# Lattice parameter a, density and formation energy in crystals of space group Pmn2_1 that contain tellurium

Here we compare lattice parameter a, density and formation energy for 14 crystals of space group Pmn2_1 that contain tellurium. The values come from calculations with PBE+D3(BJ), run in VASP 6.6.1. One column is different. The mean atomic mass comes from the formula, not from the calculations.

```
crystal	mean atomic mass (u)	a (Å)	density (g/cm³)	formation energy (eV/atom)
FeRuTeC	74.1	2.9381	7.90	0.2513
Re2TeSe3	122.8	3.2573	10.16	-0.0114
WTe2	146.3	3.4892	9.83	-0.0823
TaBiTe4	150.1	3.8577	8.12	-0.1540
Sb4Te3Se3	110.7	4.1139	6.37	-0.1648
WMoTe4	131.7	3.4843	8.94	-0.1650
TaIrTe4	147.3	3.7636	9.68	-0.3403
TiMoTe4	109.0	3.4118	7.43	-0.3990
HfMoTe4	130.8	3.4882	8.44	-0.4108
ZrMoTe4	116.3	3.4876	7.45	-0.4478
WMoTeSe3	107.4	3.3323	8.52	-0.4969
VReTeS3	76.8	3.1831	6.99	-0.7211
VWTeS3	76.4	3.2447	6.79	-0.7423
ScNbTe2Se2	91.8	3.6174	6.00	-0.8481
```

Lattice parameter a spans from 2.9381 Å for FeRuTeC to 4.1139 Å for Sb4Te3Se3. So Sb4Te3Se3 has the largest lattice parameter a and FeRuTeC the smallest lattice parameter a. There is a tendency here. Crystals with a higher mean atomic mass mostly show a larger lattice parameter a too. One exception is Re2TeSe3 compared with ScNbTe2Se2. The mean atomic mass of Re2TeSe3 is higher (122.8 u against 91.8 u). Its lattice parameter a, 3.2573 Å, is still smaller than the 3.6174 Å of ScNbTe2Se2. Here is a group series: TiMoTe4 3.4118 Å, ZrMoTe4 3.4876 Å, HfMoTe4 3.4882 Å. The lattice parameter a increases from each crystal to the next.